# Films that contain antimony: surface energy, ionisation energy, band gap and electron affinity

For 8 films that contain antimony I have computed the surface energy, ionisation energy, band gap and electron affinity with PBEsol, using GPAW. The results are collected in the table below.

| crystal | crystal structure | film | surface energy (J/m²) | ionisation energy (eV) | band gap (eV) | electron affinity (eV) |
|---|---|---|---|---|---|---|
| Na3SbSe4(001) | I-43m | 14.8 Å | 0.2 | 5.6 | 1.105 | 4.54 |
| In4SbAsP2(010) | Cm | 4.3 Å | 0.4 | 5.2 | 1.542 | 3.63 |
| Sb4Te3Se3(110) | P-1 | 7.0 Å | 0.3 | 4.9 | 0.659 | 4.26 |
| ZnSiSbAs(11-20) | R3m | 8.2 Å | 0.6 | 4.9 | 0.290 | 4.59 |
| GaIn2SbAs2(100) | Imm2 | 8.6 Å | 0.5 | 4.9 | 0.948 | 3.92 |
| AlIn4SbP4(100) | I-4 | 14.0 Å | 0.8 | 4.6 | 0.876 | 3.71 |
| InSb(10-10) | wurtzite | 11.9 Å | 0.4 | 4.6 | 0.565 | 3.99 |
| BaSbBr(010) | Fdd2 | 7.7 Å | 0.3 | 3.2 | 0.250 | 3.00 |

No crystal in the table exceeds Na3SbSe4(001) in ionisation energy (5.6 eV), and none falls below BaSbBr(010) (3.2 eV). On the whole, crystals with a higher ionisation energy also have a larger band gap, although the rule is not without exceptions. A counterexample: ZnSiSbAs(11-20) (ionisation energy 4.9 eV, band gap 0.290 eV) and AlIn4SbP4(100) (ionisation energy 4.6 eV, band gap 0.876 eV). The ionisation energy of ZnSiSbAs(11-20) is higher, yet its band gap is smaller.